### A comparison of electron affinity, ionisation energy and minimum direct gap across films with (010) faces that contain nitrogen

For 6 films with (010) faces that contain nitrogen, we collect here the electron affinity, ionisation energy and minimum direct gap as obtained from SCAN calculations carried out in VASP. The structures used here had previously been relaxed with r2SCAN.

| crystal | crystal structure | film | electron affinity (eV) | ionisation energy (eV) | minimum direct gap (eV) |
|---|---|---|---|---|---|
| CaCd2C3N6(010) | C2/m | 10.7 Å | 2.7 | 5.5 | 3.07 |
| Al3InN4(010) | Cm | 8.0 Å | 3.7 | 5.6 | 1.92 |
| AlGa2B3N6(010) | Cm | 4.3 Å | 4.1 | 5.1 | 1.04 |
| InAlN2(010) | Cm | 8.3 Å | 4.1 | 5.5 | 1.34 |
| Ge2SiN4(010) | P2_1/m | 6.0 Å | 4.8 | 6.4 | 1.64 |
| Ge2SnN4(010) | P2_1/m | 8.0 Å | 5.6 | 6.0 | 0.43 |

A larger minimum direct gap generally goes along with a smaller electron affinity in this set. An example of an exception is provided by Ge2SiN4(010) and AlGa2B3N6(010). The minimum direct gap is larger for Ge2SiN4(010) (1.64 eV) than for AlGa2B3N6(010) (1.04 eV), but the electron affinity is larger for Ge2SiN4(010), at 4.8 eV against 4.1 eV. Among these crystals, Ge2SnN4(010) has the largest electron affinity, at 5.6 eV, while CaCd2C3N6(010) has the smallest, at 2.7 eV.